The table below gives mean nearest-neighbour distance and band gap for 16 crystals that contain magnesium, calculated with revTPSS using VASP 6.6.1. Unlike the other columns, the mean atomic mass does not come from the calculations but from the formula of each crystal.

<table>
<tr><th>crystal</th><th>structure</th><th>mean nearest-neighbour distance (Å)</th><th>band gap (eV)</th><th>mean atomic mass (u)</th></tr>
<tr><td>MgHg3Te4</td><td>P-43m</td><td>2.83</td><td>0.153</td><td>142</td></tr>
<tr><td>MgPbTeSe</td><td>P3m1</td><td>2.78</td><td>1.096</td><td>110</td></tr>
<tr><td>MgHgTeSe</td><td>Pmm2</td><td>2.68</td><td>0.595</td><td>108</td></tr>
<tr><td>RbMgBi</td><td>P4/nmm</td><td>3.27</td><td>0.483</td><td>106</td></tr>
<tr><td>MgAgSb</td><td>half-Heusler</td><td>2.81</td><td>0.000</td><td>85</td></tr>
<tr><td>MgScAg2</td><td>Heusler</td><td>2.89</td><td>0.000</td><td>71</td></tr>
<tr><td>MgIn</td><td>P4/mmm</td><td>3.15</td><td>0.000</td><td>70</td></tr>
<tr><td>Mg2Sn</td><td>antifluorite</td><td>2.93</td><td>0.000</td><td>56</td></tr>
<tr><td>MgCuAs</td><td>P4/nmm</td><td>2.52</td><td>0.000</td><td>54</td></tr>
<tr><td>MgNi3B</td><td>Pm-3m</td><td>2.07</td><td>0.000</td><td>42</td></tr>
<tr><td>MgCdO2</td><td>P4/mmm</td><td>2.27</td><td>0.309</td><td>42</td></tr>
<tr><td>Mg2SeS</td><td>R-3m</td><td>2.66</td><td>2.243</td><td>40</td></tr>
<tr><td>MgGeN2</td><td>P2_1/c</td><td>1.91</td><td>2.478</td><td>31</td></tr>
<tr><td>MgZnO2</td><td>Cmmm</td><td>1.96</td><td>1.975</td><td>30</td></tr>
<tr><td>Mg3Zn2O5</td><td>I4/mmm</td><td>2.11</td><td>2.174</td><td>28</td></tr>
<tr><td>MgS</td><td>wurtzite</td><td>2.46</td><td>3.626</td><td>28</td></tr>
</table>

The largest mean nearest-neighbour distance here is that of RbMgBi, 3.27 Å, and the smallest is that of MgGeN2, 1.91 Å. Across the table, a larger mean nearest-neighbour distance tends to go with a higher mean atomic mass. MgIn and MgPbTeSe are an example where the tendency fails: the mean nearest-neighbour distance of MgIn is larger (3.15 Å against 2.78 Å), and still its mean atomic mass, 70 u, is lower than the 110 u found for MgPbTeSe. Compare MgHg3Te4 and MgAgSb. Their mean nearest-neighbour distances, 2.83 Å and 2.81 Å, are close, while their mean atomic masses are not: 142 u for MgHg3Te4, 85 u for MgAgSb.